Crystals of space group P3m1: calculated density and mean nearest-neighbour distance

The table lists the density and mean nearest-neighbour distance of 6 crystals of space group P3m1, calculated with PET-OMat-S in UPET. The column with the mean atomic mass follows from the formula alone.

| crystal | density (g/cm³) | mean nearest-neighbour distance (Å) | mean atomic mass (u) |
|---|---|---|---|
| TiSi3C4 | 3.34 | 1.911 | 23 |
| Al3InB2N6 | 4.20 | 1.754 | 25 |
| MgZnCuO3 | 4.60 | 1.980 | 34 |
| ZrCrCN | 6.29 | 2.179 | 42 |
| NbMoN | 8.47 | 2.131 | 68 |
| NiIrRu2 | 14.07 | 2.593 | 113 |

The ranking by density and the ranking by mean atomic mass are identical for all crystals in the table. In this set, TiSi3C4 has the lowest density, 3.34 g/cm³, and NiIrRu2 the highest, 14.07 g/cm³.